Density of states near the Fermi level and substitution energy of oxygen-doped crystals

Here we compare density of states near the Fermi level and substitution energy for 8 oxygen-doped crystals. The values come from calculations with PBE, run in Quantum ESPRESSO.

<table>
<tr><th>crystal</th><th>crystal structure</th><th>defect</th><th>DOS within 0.4 eV of the Fermi level (states/eV per atom)</th><th>substitution energy (eV)</th></tr>
<tr><td>Ti2C</td><td>R-3m</td><td>O-doped, cell of 36 atoms</td><td>0.7</td><td>-3.177</td></tr>
<tr><td>InN</td><td>rock salt</td><td>O-doped, cell of 32 atoms</td><td>0.1</td><td>-2.939</td></tr>
<tr><td>GaInP2</td><td>R-3m</td><td>O-doped, cell of 28 atoms</td><td>0.4</td><td>-2.497</td></tr>
<tr><td>HfMoC</td><td>P3m1</td><td>O-doped, cell of 27 atoms</td><td>0.5</td><td>-2.206</td></tr>
<tr><td>Zr2CN</td><td>P4/mmm</td><td>O-doped, cell of 32 atoms</td><td>0.3</td><td>-1.723</td></tr>
<tr><td>Ti2NCl</td><td>P-6m2</td><td>O-doped, cell of 36 atoms</td><td>0.6</td><td>-1.579</td></tr>
<tr><td>ZrMoN2</td><td>P-6m2</td><td>O-doped, cell of 36 atoms</td><td>0.5</td><td>-1.472</td></tr>
<tr><td>AlGa3AsN3</td><td>P3m1</td><td>O-doped, cell of 32 atoms</td><td>0.1</td><td>-1.205</td></tr>
</table>

Knowing the substitution energy of a crystal here does not help predict its density of states near the Fermi level. Group the crystals by whether they contain nitrogen. There are 5 that do, with a mean density of states near the Fermi level of 0.3 states/eV per atom. The others have a mean of 0.5 states/eV per atom.

The defects are neutral. Their energies are for atoms exchanged with the pure elements.